Calculated values of density and lattice parameter a are tabulated for 11 crystals with the Heusler structure. The method is SevenNet-0 and the program SevenNet. The mean atomic mass needs no calculation beyond the formula itself.

| crystal | density (g/cm³) | a (Å) | mean atomic mass (u) |
|---|---|---|---|
| Fe2RuPb | 11.43 | 6.2493 | 105 |
| LiLu2Pt | 11.22 | 6.8887 | 138 |
| MnCo2Pb | 11.07 | 6.1083 | 95 |
| Al2CoIr | 9.86 | 5.9025 | 76 |
| MnPd2Sb | 9.51 | 6.4787 | 97 |
| MnNi2Sb | 8.83 | 6.0480 | 74 |
| ZnFeCo2 | 8.46 | 5.7260 | 60 |
| MnFe2Si | 7.42 | 5.5858 | 49 |
| LiSc2Pt | 6.69 | 6.6183 | 73 |
| MgCo2Si | 6.07 | 5.7121 | 43 |
| Li2InCd | 5.35 | 6.6889 | 60 |

Of all the entries, Fe2RuPb has the highest density, at 11.43 g/cm³. The lowest is that of Li2InCd, at 5.35 g/cm³. Crystals with a higher mean atomic mass mostly have a higher density as well.

LiSc2Pt and ZnFeCo2 go against this: LiSc2Pt has the higher mean atomic mass (73 u against 60 u), yet its density is lower (6.69 g/cm³ against 8.46 g/cm³). LiSc2Pt has heavier atoms than ZnFeCo2, yet it is less dense. The reason is the volume per atom, which is 18.1 Å³ for LiSc2Pt and only 11.7 Å³ for ZnFeCo2.